Surface energy and mean nearest-neighbour distance of films that contain indium

Below you'll find surface energy and mean nearest-neighbour distance of 10 films that contain indium, as calculated with PET-MAD-S 1.6+D3(BJ) in UPET 0.3.1.

```
crystal           crystal structure   film  surface energy (J/m²)  mean nearest-neighbour distance (Å)
AlGaInSb3(100)                 Imm2  6.6 Å                    0.7                               2.6795
Al2GaIn2Sb5(100)               Imm2  9.1 Å                    0.7                               2.6786
In5As2P3(11-20)                 R3m  8.4 Å                    0.8                               2.5486
In3AsP2(010)                   Imm2  6.4 Å                    0.9                               2.5476
InCuSe2(110)                  I-42d  8.3 Å                    0.6                               2.4114
CuInS2(110)                   I-42d  5.9 Å                    0.7                               2.2801
YScInN3(110)                   I4mm  4.7 Å                    1.3                               2.2235
InN(110)                zinc blende  3.5 Å                    1.4                               2.0422
GaInN2(10-10)                  R-3m  3.6 Å                    2.1                               2.0260
AlInO3(10-10)              P6_3/mmc  5.6 Å                    1.2                               1.8880
```

Mostly, the crystals with a higher surface energy show a smaller mean nearest-neighbour distance. Compare AlGaInSb3(100) with InCuSe2(110): AlGaInSb3(100) has the higher surface energy, 0.7 J/m² against 0.6 J/m², while its mean nearest-neighbour distance of 2.6795 Å is larger than the 2.4114 Å of InCuSe2(110). The 3 crystals that contain nitrogen have a mean surface energy of 1.6 J/m², the others one of 0.8 J/m².